Here we compare formation energy, density, product of resistivity and mean free path and mean nearest-neighbour distance for 19 crystals of two elements. The values come from calculations with r2SCAN, run in the unnamed plane-wave code.

```
crystal     structure  formation energy (eV/atom)  density (g/cm³)  resistivity × mean free path (×10⁻¹⁶ Ω m²)  mean nearest-neighbour distance (Å)
NaSr        CsCl type                       0.024             1.96                                      16.138                                 3.93
Na2In          I4/mcm                      -0.131             2.81                                      16.328                                 3.21
Ta3Ag      Cu3Au type                       0.314            15.26                                       7.120                                 2.93
AuSn2        fluorite                      -0.030             9.50                                       8.968                                 2.91
TiAg3          P4/mmm                       0.063             9.02                                       9.378                                 2.85
Ti3In          P4/mmm                      -0.137             5.91                                      10.573                                 2.83
TaAu2          I4/mmm                       0.036            18.41                                      13.300                                 2.82
BaSi2            R-3m                      -0.290             3.90                                      49.891                                 2.79
ZrAs        NiAs type                      -1.282             6.58                                      16.559                                 2.76
IrSn2        fluorite                      -0.297            11.05                                      12.072                                 2.76
TiMo        CsCl type                      -0.012             7.62                                       3.676                                 2.73
Y4O             Pm-3m                      -1.148             5.05                                      10.828                                 2.69
TiMo           P2_1/m                      -0.088             7.49                                       8.068                                 2.65
ScSi             Cmcm                      -0.890             3.35                                      15.076                                 2.60
NiMo        CsCl type                       0.347             9.79                                       5.089                                 2.57
V5Sn             Cmmm                      -0.057             7.15                                      14.676                                 2.55
V5In             Cmmm                       0.019             7.06                                      14.502                                 2.51
Ir2B     antifluorite                       0.057            17.62                                       3.584                                 2.30
WN            WC type                      -0.156            16.13                                       5.243                                 2.19
```

Of all the crystals here, BaSi2 has the largest product of resistivity and mean free path. Its value is 49.891 ×10⁻¹⁶ Ω m². The smallest product of resistivity and mean free path is that of Ir2B, 3.584 ×10⁻¹⁶ Ω m². As a rule, a larger product of resistivity and mean free path goes with a lower density. Some crystals may not follow it. Take TaAu2 and TiMo (CsCl type). TaAu2 has the larger product of resistivity and mean free path, 13.300 ×10⁻¹⁶ Ω m² against 3.676 ×10⁻¹⁶ Ω m². But its density is higher, 18.41 g/cm³ against 7.62 g/cm³.